## Computed ionisation energy, surface energy and mean nearest-neighbour distance across films with (11-20) faces

We ran PBEsol calculations in the unnamed plane-wave code for 9 films with (11-20) faces. The table gives the resulting ionisation energy, surface energy and mean nearest-neighbour distance for each of them.

```
crystal             crystal structure    film  ionisation energy (eV)  surface energy (J/m²)  mean nearest-neighbour distance (Å)
HgCdTe2(11-20)                   P3m1   9.2 Å                     5.2                  0.186                                 2.76
MgTe(11-20)                 NiAs type   8.4 Å                     5.8                  0.356                                 2.86
Mg3N2(11-20)                     R-3c   8.1 Å                     3.0                  1.625                                 2.04
LiCuBrCl(11-20)                  P3m1  11.6 Å                     5.4                  0.042                                 2.31
Cs2TiBr3Cl3(11-20)                R3m  11.1 Å                     6.5                  0.092                                 2.66
GaAlAs2(11-20)                   P3m1  12.0 Å                     5.2                  0.678                                 2.43
Zn4TeSe2S(11-20)                 P3m1  10.0 Å                     5.4                  0.282                                 2.38
MgO(11-20)                   P6_3/mmc   7.0 Å                     5.3                  1.243                                 1.98
MgGeN2(11-20)                    P3m1   9.6 Å                     4.8                  1.151                                 1.86
```

On the whole, the ionisation energy and the surface energy run against each other: where the ionisation energy is higher, the surface energy tends to be lower. Compare MgTe(11-20) with HgCdTe2(11-20): the ionisation energy is higher for MgTe(11-20) (5.8 eV against 5.2 eV), while the surface energy is higher (0.356 J/m² against 0.186 J/m²). Zn4TeSe2S(11-20) and MgO(11-20) have nearly the same ionisation energy (5.4 eV and 5.3 eV), but their values of surface energy differ clearly: 0.282 J/m² against 1.243 J/m². The mean ionisation energy is 4.7 eV among the 4 crystals that contain magnesium and 5.5 eV among the rest.